## Maximum atomic spin moment and Fermi velocity in crystals that contain iron, computed values

We ran rev-vdW-DF2 calculations in VASP for 7 crystals that contain iron. The table shows the resulting maximum atomic spin moment and Fermi velocity. The crystal structures were relaxed beforehand with another method, PBEsol.

```
crystal   structure  max. spin moment of an atom (μB)  mean Fermi velocity (×10⁵ m/s)
Fe3Sn         Fm-3m                               2.5                             3.1
MnFeNiPt       P4mm                               3.4                             3.3
Fe2CoNi      P4/mmm                               2.5                             3.0
FeCo3        P4/mmm                               2.4                             3.2
Fe2AsBr       P-6m2                               1.9                             2.0
FeCoNiPt       Pmmm                               2.8                             3.4
FeCoNi         P3m1                               2.3                             2.4
```

Fe2AsBr has the lowest Fermi velocity of all entries. FeCoNiPt has the highest Fermi velocity. As a rule, a larger maximum atomic spin moment comes with a higher Fermi velocity. There may be exceptions. Not all crystals follow it. Fe2CoNi has a larger maximum atomic spin moment than FeCo3, 2.5 μB versus 2.4 μB. Its Fermi velocity, however, is lower: 3.0 ×10⁵ m/s versus 3.2 ×10⁵ m/s.